The volume per atom and effective electron mass of crystals that contain gallium from calculation

Calculated values of volume per atom and effective electron mass for 9 crystals that contain gallium are collected in the table. All calculations used vdW-DF-cx and were run in SIESTA.

| crystal | structure | volume per atom (Å³) | electron mass (mₑ) |
|---|---|---|---|
| Ga3Ru | P4_2/mnm | 17.798 | 0.65 |
| Ga3Os | P4_2/mnm | 18.108 | 0.57 |
| Li3Al2GaO6 | C2/m | 8.592 | 0.49 |
| SrGa2Se4 | Cccm | 27.026 | 0.33 |
| AlGa3B2N6 | Amm2 | 12.060 | 0.33 |
| ScAlGaInO6 | R3 | 10.815 | 0.32 |
| MgZnAl2Ga2O8 | Imm2 | 10.205 | 0.29 |
| Ga3P2N | Cmc2_1 | 17.274 | 0.13 |
| GaAlSb2 | Cm | 29.721 | 0.05 |

The smallest effective electron mass, 0.05 mₑ, belongs to GaAlSb2, and the largest, 0.65 mₑ, to Ga3Ru. The effective electron mass and the volume per atom show no clear relation in this table.

Whether every crystal listed here can actually be made is not settled by such calculations, and some are known only on paper.